# Results for crystals that contain gold: volume per atom, formation energy and density

The table below collects the volume per atom, formation energy and density of 11 crystals that contain gold, all of which were calculated with PBEsol in the unnamed plane-wave code.

```
crystal       structure  volume per atom (Å³)  formation energy (eV/atom)  density (g/cm³)
Mg2GaAuS4         I-42m                 21.56                     -0.9090            4.270
RbAuBr3            C2/m                 32.36                     -0.9770            5.358
LaZnAuSb2          P3m1                 26.83                     -0.5666            7.981
Au2GeSe3             Cm                 24.02                     -0.0014            8.107
Au4Br3Cl           Imm2                 27.04                     -0.1459            8.162
GaAuSb           P4/nmm                 23.19                      0.0640            9.270
YGaAu          P6_3/mmc                 20.16                     -0.8527            9.761
LaAuSn           P6_3mc                 25.25                     -0.9007            9.966
Au4SiPbAs2P2       Amm2                 20.27                      0.1042           10.117
InAu2PdSb          P3m1                 21.17                     -0.1032           11.563
NaYAu5Ir5          Cmm2                 18.35                      0.0468           15.522
```

Within this set, RbAuBr3 has the largest volume per atom, at 32.36 Å³, whereas NaYAu5Ir5 has the smallest volume per atom, at 18.35 Å³. In most cases, a crystal whose density is higher than that of another has the smaller volume per atom of the two, though some pairs depart from this pattern.

Au4Br3Cl runs against this tendency: its density of 8.162 g/cm³ is higher than that of Mg2GaAuS4 (4.270 g/cm³), yet its volume per atom, 27.04 Å³, is larger than the 21.56 Å³ found for Mg2GaAuS4. The mean atomic mass of Au4Br3Cl, 132.88 u, exceeds that of Mg2GaAuS4, 55.44 u, by enough to make Au4Br3Cl the denser crystal, even though its volume per atom is larger. The comparison of LaAuSn with GaAuSb gives a further exception. Here the higher density belongs to LaAuSn (9.966 g/cm³, against 9.270 g/cm³ for GaAuSb), while the volume per atom of LaAuSn, at 25.25 Å³, is larger than the 23.19 Å³ found for GaAuSb. Although LaAuSn has the larger volume per atom, it is the denser of the two, because its atoms are heavier on average, with a mean atomic mass of 151.53 u against 129.48 u for GaAuSb.